Crystals that contain arsenic: density and band gap

This page collects calculated density and band gap for 12 crystals that contain arsenic. The calculations used r2SCAN as implemented in the unnamed plane-wave code.

```
crystal,structure,density (g/cm³),band gap (eV)
Al6Sb3As2P,P3m1,3.82,0.816
Al2InAs2P,I-4m2,4.08,1.707
Al5InAs6,P31m,4.08,1.917
AlGa3As2P2,P-1,4.25,0.703
Ga7InAs8,Pm,5.33,0.735
AlIn5SbAs3PN,P1,5.40,0.000
Ga3InSb2As2,P3m1,5.46,0.000
In6Sb3As2P,P3m1,5.46,0.000
Ga4In2Sb3As3,P3m1,5.48,0.000
Y2AsTe,R-3m,5.85,0.000
As2SeO2,I4/mmm,6.07,0.000
Ce2AsN,R-3m,7.47,0.000
```

The band gap mostly runs against the density. A crystal whose density is higher usually has a smaller band gap. The tendency does not hold for Al5InAs6 and Al6Sb3As2P. With a density of 4.08 g/cm³ against 3.82 g/cm³, Al5InAs6 still has a band gap of 1.917 eV, which is larger than the 0.816 eV of Al6Sb3As2P. At the two ends of the density range are Ce2AsN, with 7.47 g/cm³, and Al6Sb3As2P, with 3.82 g/cm³.